Table of formation energy, density and mean nearest-neighbour distance across crystals that contain tungsten

This memo covers 13 crystals that contain tungsten. Their formation energy, density and mean nearest-neighbour distance come from TPSS calculations run in VASP and are given in the table that follows. Do not count the mean atomic mass among the computed results. It is fixed by the formula.

```
crystal            formation energy (eV/atom)  density (g/cm³)  mean atomic mass (u)  mean nearest-neighbour distance (Å)
WMo2Si6 (C222)                         -0.480             7.53                    60                                 2.56
W2MoN3 (P-62c)                         -0.205            13.70                    84                                 2.19
InWO4 (Cmmm)                           -1.766             8.09                    60                                 2.00
NiW3 (Cu3Au type)                       0.197            17.27                   153                                 2.75
WMoO6 (P4/n)                           -1.969             5.52                    47                                 1.83
WSe3 (ReO3 type)                        0.247             5.82                   105                                 2.47
NbV3W2C3 (R3)                          -0.394            10.07                    72                                 2.06
TiAl2W (Pmmm)                          -0.229             7.66                    71                                 2.71
TaWCN (P-6m2)                          -0.556            15.03                    98                                 2.20
Ru3WSi2 (P4/mmm)                       -0.505            11.41                    91                                 2.53
AuW3 (Fm-3m)                            0.564            18.97                   187                                 2.77
WO3 (P4/nmm)                           -2.068             6.77                    58                                 1.85
TiIrWMo (F-43m)                        -0.314            14.22                   130                                 2.70
```

The table shows a positive tendency between mean atomic mass and formation energy. A higher mean atomic mass mostly comes with a higher formation energy. TaWCN and TiAl2W go against this tendency. The mean atomic mass of TaWCN (98 u) is higher than that of TiAl2W (71 u), yet its formation energy (-0.556 eV/atom) is lower than the formation energy of TiAl2W (-0.229 eV/atom). Ru3WSi2 and NbV3W2C3 are a further exception. The mean atomic mass is higher for Ru3WSi2 (91 u) than for NbV3W2C3 (72 u), but the formation energy does not follow, since -0.505 eV/atom for Ru3WSi2 is lower than -0.394 eV/atom for NbV3W2C3. The 3 crystals that contain oxygen have a mean formation energy of -1.934 eV/atom. The others average -0.168 eV/atom. The highest formation energy in the table belongs to AuW3, and the lowest formation energy belongs to WO3.